## Table of electron affinity, ionisation energy and band gap for films with (010) faces

For 15 films with (010) faces, electron affinity, ionisation energy and band gap were calculated with HSE06@PBE using GPAW. The results are listed below. Geometries come from an earlier relaxation with r2SCAN.

```
crystal          crystal structure    film  electron affinity (eV)  ionisation energy (eV)  band gap (eV)
ZrGeO4(010)                   Cmmm   6.7 Å                   5.123                   8.784           3.66
SnSiO4(010)                   Cmmm  16.1 Å                   5.055                   8.453           3.40
Ag2SO4(010)                   Fddd   8.5 Å                   4.512                   7.561           3.05
AlAgO2(010)                 Pna2_1   3.4 Å                   4.319                   7.323           3.00
PbSO3(010)                  P2_1/m   8.1 Å                   3.125                   6.777           3.65
MgZnO2(010)                 Pmc2_1  22.4 Å                   3.062                   6.511           3.45
Na3PN2O6(010)                 Imm2  15.7 Å                   2.335                   6.498           4.16
Cd3SeS2(010)                  Imm2   6.3 Å                   3.919                   6.266           2.35
ZnCdSe2(010)                Pmc2_1  21.6 Å                   4.217                   6.154           1.94
Cd3Te2Se(010)                 Imm2   6.7 Å                   3.703                   5.889           2.19
AlGa3As2P2(010)                 Cm   9.8 Å                   4.082                   5.626           1.54
AlGa2As2P(010)                Imm2   7.9 Å                   3.826                   5.601           1.78
GaIn2P3(010)                  Imm2  18.2 Å                   3.754                   5.449           1.69
GaIn2AsP2(010)                Imm2  12.3 Å                   3.821                   5.332           1.51
CdP2(010)                   Pna2_1  11.0 Å                   3.682                   5.195           1.51
```

Ionisation energy is highest for ZrGeO4(010) (8.784 eV) and lowest for CdP2(010) (5.195 eV). Ionisation energy and band gap tend to rise together: where ionisation energy is higher, band gap is usually larger.

The tendency does not hold for SnSiO4(010) and Na3PN2O6(010). With ionisation energy values of 8.453 eV and 6.498 eV, the band gap of SnSiO4(010) is smaller: 3.40 eV against 4.16 eV. The 7 entries that contain oxygen have an average ionisation energy of 7.415 eV, compared with 5.689 eV for all other entries.